### Band gap, formation energy, density and mean nearest-neighbour distance for a set of crystals of space group P-43m

The table below lists band gap, formation energy, density and mean nearest-neighbour distance for 12 crystals of space group P-43m, all calculated at the r2SCAN level with the unnamed code.

| crystal | band gap (eV) | formation energy (eV/atom) | density (g/cm³) | mean nearest-neighbour distance (Å) |
|---|---|---|---|---|
| InAu4Pd7 | 0.00 | 0.17 | 11.761 | 2.658 |
| AlGa7Pt4 | 0.00 | −0.68 | 10.336 | 2.560 |
| Sc4Pd3PtSb4 | 0.22 | −1.19 | 7.678 | 2.741 |
| Hg3PbS4 | 0.76 | −0.26 | 6.894 | 2.612 |
| Cd4Cu4AsP3 | 0.00 | 0.04 | 6.604 | 2.571 |
| GeSn4C3 | 0.00 | 0.76 | 6.411 | 2.283 |
| Ge3C5 | 1.33 | 0.65 | 5.670 | 1.777 |
| BeCu3O4 | 0.00 | −1.10 | 5.561 | 1.745 |
| Ge7C | 0.00 | 0.30 | 5.467 | 2.232 |
| Sc3GaN4 | 2.42 | −1.48 | 3.956 | 2.037 |
| Mg3ZnSe4 | 2.81 | −1.30 | 3.713 | 2.513 |
| MgBe7C4 | 1.33 | −0.10 | 2.482 | 1.917 |

Ranked by density, InAu4Pd7 stands at the top with 11.761 g/cm³ and MgBe7C4 at the bottom with 2.482 g/cm³. With some exceptions, the crystals whose density is higher also show a larger mean nearest-neighbour distance.

The trend does not hold for Ge3C5 and Mg3ZnSe4. Although Ge3C5 has the higher density (5.670 g/cm³ against 3.713 g/cm³), its mean nearest-neighbour distance is smaller: 1.777 Å against 2.513 Å. Although BeCu3O4 and Ge7C have nearly the same density (5.561 g/cm³ and 5.467 g/cm³), their mean nearest-neighbour distances differ clearly, at 1.745 Å and 2.232 Å.